**Crystals of three elements, minimum direct gap, mean nearest-neighbour distance and density**

This entry lists 10 crystals of three elements together with their minimum direct gap, mean nearest-neighbour distance and density, which I obtained from SCAN calculations in VASP. The column with mean atomic mass is taken from the formula, not from any calculation.

```
crystal	structure	minimum direct gap (eV)	mean nearest-neighbour distance (Å)	density (g/cm³)	mean atomic mass (u)
Cs3RbI4	Im-3m	4.1	3.95	4.4	124
CsPbBr3	cubic perovskite	1.9	3.20	4.7	116
Ca2SbI	P3m1	2.2	3.11	3.5	82
MgZnTe2	P3m1	1.7	2.68	4.6	86
GaAlAs2	R3m	1.2	2.45	4.5	62
CsCdF3	cubic perovskite	5.2	2.42	5.6	60
CaMoO4	I4_1/a	3.7	1.88	4.3	33
MgSiN2	I-42d	4.3	1.83	3.2	20
AlBN2	P-4m2	3.6	1.69	3.4	16
SiGeO4	F-43m	5.0	1.62	2.4	27
```

As a rule, a larger mean nearest-neighbour distance goes with a higher mean atomic mass in this table. Ca2SbI does not fit this: its mean nearest-neighbour distance is larger than that of MgZnTe2 (3.11 Å against 2.68 Å), yet its mean atomic mass is lower (82 u against 86 u). Of all entries, Cs3RbI4 comes out with the largest mean nearest-neighbour distance (3.95 Å), while SiGeO4 has the smallest (1.62 Å).